Calculations with r2SCAN+D4 in the unnamed plane-wave code gave substitution energy, change in volume per atom, maximum gap near the Fermi level and distance to the site's neighbours for 8 phosphorus-doped crystals that contain oxygen, as tabulated below.

\begin{tabular}{lrrrrrr}
\hline
crystal & crystal structure & defect & substitution energy (eV) & change in volume (\%) & max. gap near the Fermi level (eV) & mean distance to neighbours (Å) \\
\hline
MgO & rock salt & P-doped, cell of 32 atoms & 10.3 & 7.275 & 3.8 & 2.3280 \\
ZnAl2O4 & spinel & P-doped, cell of 28 atoms & 9.0 & 5.598 & 2.3 & 2.2576 \\
Ca2Ga2O5 & Ima2 & P-doped, cell of 36 atoms & 7.3 & 6.267 & 1.1 & 2.3148 \\
AlAgO2 & R-3m & P-doped, cell of 52 atoms & 7.2 & 2.907 & 0.8 & 2.3281 \\
Ca3SiO & Imma & P-doped, cell of 30 atoms & 6.3 & 7.077 & 0.5 & 2.5911 \\
ZnO & rock salt & P-doped, cell of 54 atoms & 6.2 & 2.718 & 0.7 & 2.2899 \\
LiC2O2 & C2/m & P-doped, cell of 50 atoms & 0.8 & 3.339 & 1.2 & 1.5165 \\
Sr2Ca2BiSbO & I4mm & P-doped, cell of 35 atoms & -0.3 & -1.910 & 1.2 & 3.2509 \\
\hline
\end{tabular}

Of all entries, P-doped MgO shows the highest substitution energy and P-doped Sr2Ca2BiSbO the lowest: 10.3 eV against −0.3 eV. In most pairs of crystals, the one with the higher substitution energy also has the larger change in volume per atom. P-doped ZnAl2O4 and P-doped Ca3SiO run against this tendency. P-doped ZnAl2O4 has the higher substitution energy, 9.0 eV against 6.3 eV, yet its change in volume per atom is smaller: 5.598 % against 7.077 %.

The defects carry no charge. Atoms removed or added are exchanged with the pure elements.